Calculated band gap, surface energy, ionisation energy and electron affinity for films with (10-10) faces

Below are the band gap, surface energy, ionisation energy and electron affinity of 8 films with (10-10) faces. All values were calculated with PBEsol using GPAW 26.7.0.

| crystal | crystal structure | film | band gap (eV) | surface energy (J/m²) | ionisation energy (eV) | electron affinity (eV) |
|---|---|---|---|---|---|---|
| K2GeF6(10-10) | P-3m1 | 14.6 Å | 5.97 | 0.20 | 7.3 | 1.4 |
| MgO(10-10) | wurtzite | 11.4 Å | 2.89 | 1.39 | 5.5 | 2.6 |
| ZnS(10-10) | wurtzite | 13.1 Å | 2.22 | 0.48 | 6.0 | 3.7 |
| CsICl2(10-10) | R-3m | 5.4 Å | 2.02 | 0.10 | 5.8 | 3.8 |
| Pb6SeS5(10-10) | P-3m1 | 10.9 Å | 0.71 | 0.46 | 4.8 | 4.1 |
| InSb(10-10) | wurtzite | 15.9 Å | 0.39 | 0.39 | 4.5 | 4.1 |
| Al3In3SbAs3P2(10-10) | P31m | 6.2 Å | 0.83 | 0.65 | 5.3 | 4.5 |
| HgSe(10-10) | P3_121 | 13.5 Å | 0.90 | 0.35 | 5.6 | 4.7 |

The highest ionisation energy in the table belongs to K2GeF6(10-10) (7.3 eV), the lowest to InSb(10-10) (4.5 eV). The table shows a tendency for a higher ionisation energy to go along with a larger band gap. Compared with MgO(10-10), CsICl2(10-10) has the higher ionisation energy (5.8 eV against 5.5 eV), yet its band gap, at 2.02 eV against 2.89 eV, is smaller.